# Calculated volume per atom, density and effective hole mass for crystals that contain gallium

For this exercise we calculated the volume per atom, density and effective hole mass of 20 crystals that contain gallium with LDA, using CP2K 2026.2, and collected the results in the table. Unlike the other values, the mean atomic mass needs no calculation beyond the formula.

```
crystal	structure	volume per atom (Å³)	density (g/cm³)	mean atomic mass (u)	hole mass (mₑ)
Sc2Al2GaSb5	Imm2	30.2	4.5	82.2	0.3
Cs2GaInSe4	I-42m	30.1	5.3	95.8	0.5
Al3Ga4Sb7	R3m	28.0	5.1	86.6	0.1
Ga4Te3S	Cm	27.1	5.3	86.7	0.3
Al2Ga2GeSb2Te	C2	26.9	4.9	79.6	0.2
Ga4Te2SeS	P3m1	25.7	5.2	80.6	0.3
Ga8Te2Se3S3	P3m1	23.8	5.0	71.6	0.3
AlGa4InAs6	Cm	23.1	5.2	72.5	0.1
AlGa2In3P6	Cm	22.2	4.3	58.1	0.2
AlGa2In2P5	I-4m2	21.8	4.2	55.1	0.2
Al2GaInP4	Cm	21.1	3.6	45.3	0.3
AlGa2InP4	Pm	21.0	4.0	50.6	0.2
Ga4AsP3	I-42m	20.3	4.6	55.8	0.2
Al2Ga3P5	R3m	19.8	3.5	41.8	0.3
AlGaB2As4	P-42m	17.5	5.0	52.3	0.2
Al3GaIn2N6	P31m	12.0	5.4	38.7	0.5
Al3GaIn2N6	Cm	11.9	5.4	38.7	0.6
AlGa2N3	Imm2	10.9	5.3	34.7	0.5
Sc2GaBN4	Pm	10.1	4.7	28.3	1.1
YAl2GaN4	C2/m	9.9	5.6	33.6	0.5
```

The volume per atom is largest for Sc2Al2GaSb5, at 30.2 Å³, and smallest for YAl2GaN4, at 9.9 Å³. Compare the mean atomic mass with the volume per atom: where one is higher, the other is usually larger too. The tendency does not hold for Ga4Te3S and Sc2Al2GaSb5. The mean atomic mass of Ga4Te3S is higher, 86.7 u against 82.2 u, but its volume per atom, 27.1 Å³, is smaller than that of Sc2Al2GaSb5, 30.2 Å³. If we take only the 5 crystals that contain nitrogen, we find a mean volume per atom of 11.0 Å³, compared with 23.9 Å³ for all others. A calculation like this cannot show that a crystal can be made, and some of the crystals listed have so far existed only on paper.